For 14 crystals of space group P3m1 that contain antimony, I calculated the density, elastic constant C11 and bulk modulus with PET-OMat-S in UPET 0.3.1. The results are in the table below. The column for mean atomic mass requires no calculation, since it follows from the formula.

| crystal | density (g/cm³) | C11 (GPa) | bulk modulus (GPa) | mean atomic mass (u) |
|---|---|---|---|---|
| Al6SbP5 | 2.7 | 128 | 73 | 36.54 |
| Ga6SbP5 | 4.3 | 121 | 66 | 57.91 |
| Al4GaInSb6 | 4.5 | 83 | 45 | 85.25 |
| AlSbAsN | 4.7 | 105 | 65 | 59.42 |
| In6SbP5 | 4.8 | 87 | 52 | 80.46 |
| GaIn2SbP2 | 4.8 | 78 | 49 | 80.51 |
| B3SbAsP | 4.9 | 265 | 122 | 43.35 |
| ScIn4SbAs5N | 5.0 | 59 | 46 | 84.55 |
| In4Sb3P | 5.2 | 67 | 40 | 106.94 |
| In2BSb2As | 5.6 | 71 | 48 | 93.15 |
| InSbAsN | 5.8 | 77 | 60 | 81.38 |
| InCuAuSb | 9.7 | 100 | 79 | 124.27 |
| NiAuSnSb | 10.1 | 130 | 91 | 124.03 |
| InAuPdSb | 10.1 | 88 | 79 | 134.99 |

There is a general tendency for the bulk modulus to be higher where the elastic constant C11 is higher. This does not hold for Ga6SbP5 and InAuPdSb. The elastic constant C11 of Ga6SbP5 is higher, at 121 GPa against 88 GPa, but its bulk modulus is lower, at 66 GPa against 79 GPa. Likewise, Al4GaInSb6 has a higher elastic constant C11 than In2BSb2As, at 83 GPa against 71 GPa, but a lower bulk modulus, at 45 GPa against 48 GPa. The 9 crystals that contain indium have a mean elastic constant C11 of 79 GPa, the others one of 150 GPa.